Table: work function and density of states near the Fermi level for films that contain zirconium

In this table you will find 15 films that contain zirconium. I computed their work function and density of states near the Fermi level with PBEsol, running Quantum ESPRESSO. For the structures I relied on a prior relaxation with PBE, a separate method from the one behind these numbers.

| crystal | crystal structure | film | work function (eV) | DOS within 0.2 eV of the Fermi level (states/eV per atom) |
|---|---|---|---|---|
| ZrTiC2(010) | Pmmn | 6.8 Å | 4.16 | 0.19 |
| ZrNiSi2(100) | Pmn2_1 | 9.7 Å | 4.13 | 0.43 |
| Zr3Al(111) | Cu3Au type | 5.1 Å | 4.05 | 1.99 |
| ZrN(10-10) | NiAs type | 8.3 Å | 4.00 | 0.39 |
| ZrSi(010) | Pnma | 3.8 Å | 3.94 | 0.63 |
| ZrHfC2(001) | – | 9 Å, Zr at the surface | 3.91 | 0.16 |
| ZrTiN2(10-10) | R-3m | 5.4 Å | 3.86 | 0.56 |
| Zr9Si4As2(100) | – | 11 Å, As at the surface | 3.76 | 1.01 |
| ZrTe(11-20) | WC type | 15.2 Å | 3.73 | 0.52 |
| Zr3Hf2Ga(11-20) | – | 10 Å, Ga at the surface | 3.67 | 1.27 |
| Zr3Si2(100) | – | 11 Å, Si at the surface | 3.61 | 1.00 |
| ZrHfTiN3(010) | Imm2 | 6.7 Å | 2.59 | 0.33 |
| ZrTi4N5(001) | I4/m | 4.3 Å | 2.57 | 0.48 |
| Zr2TiN3(001) | I4/mmm | 20.3 Å | 2.32 | 0.36 |
| Zr2HfN3(001) | I4/mmm | 20.6 Å | 2.26 | 0.34 |

At one end of the range in work function stands ZrTiC2(010) with 4.16 eV, at the other Zr2HfN3(001) with 2.26 eV. Knowing the work function of a crystal in this table tells us little about its density of states near the Fermi level. If I average the work function over the 6 crystals that contain nitrogen, I get 2.93 eV. For the rest the mean is 3.88 eV.